## Computed values for crystals of space group C2/m: mean nearest-neighbour distance, longitudinal speed of sound, Young's modulus and Debye temperature

The table summarizes SevenNet-0 results from SevenNet 0.13.0 for the mean nearest-neighbour distance, longitudinal speed of sound, Young's modulus and Debye temperature of 8 crystals of space group C2/m.

```
crystal       mean nearest-neighbour distance (Å)  longitudinal speed of sound (km/s)  Young's modulus (GPa)  elastic Debye temperature (K)
Hf2Te2SeS                                   2.702                               2.478                     32                            144
Fe3Ni4                                      2.413                               3.902                    101                            318
Cr5W2                                       2.491                               4.709                     71                            212
LaYCo4P4                                    2.389                               5.226                    124                            361
LaScCu2O4                                   1.936                               5.320                     74                            313
Cu4SiSnO8                                   1.907                               5.611                     96                            373
Mg2Zn2SiSnO8                                1.924                               6.795                    148                            507
SiO2                                        1.784                              10.075                    327                            936
```

The longitudinal speed of sound and the mean nearest-neighbour distance tend to run counter to each other, with a higher longitudinal speed of sound generally accompanied by a smaller mean nearest-neighbour distance. Not every crystal follows this pattern. Compare Cr5W2 and Fe3Ni4, whose longitudinal speed of sound values are 4.709 km/s and 3.902 km/s, respectively. Although the longitudinal speed of sound of Cr5W2 is higher, its mean nearest-neighbour distance (2.491 Å) is larger than that of Fe3Ni4 (2.413 Å). As with any such study, the calculations do not show which of these crystals can be made, and some of them have only ever existed on paper.